Calculations with PBE in VASP 6.6.1 supply the ionisation energy, surface energy relative to the bulk and H2 and minimum direct gap of 9 films with (100) faces, which the following table sets side by side.

```
crystal        crystal structure             film  ionisation energy (eV)  surface energy against bulk and H2 (J/m²)  minimum direct gap (eV)
SiGe2Sn(100)                C2/m  6.8 Å, H-capped                     4.4                                       0.25                     0.17
Si3Sn(100)                  Fmm2  8.1 Å, H-capped                     4.7                                       0.18                     1.27
Si3GeSn2(100)               Imm2  4.2 Å, H-capped                     4.8                                       0.23                     1.29
SiSn(100)                   Pmm2  6.4 Å, H-capped                     4.7                                       0.23                     1.33
Si5Ge(100)                  Imm2  5.8 Å, H-capped                     4.8                                       0.16                     1.47
Si3Ge2Sn(100)               Imm2  4.1 Å, H-capped                     4.8                                       0.21                     1.52
Si3Ge2(100)                 C2/m  5.7 Å, H-capped                     4.9                                       0.28                     1.57
SiGe4(100)                  C2/m  5.8 Å, H-capped                     5.0                                       0.37                     1.67
SiGe(100)                   Pmma  4.0 Å, H-capped                     5.0                                       0.20                     2.17
```

In these crystals, the ionisation energy does not follow the surface energy relative to the bulk and H2 in any clear way. SiGe4(100) has the highest surface energy relative to the bulk and H2 in the table, 0.37 J/m², while Si5Ge(100) has the lowest, 0.16 J/m².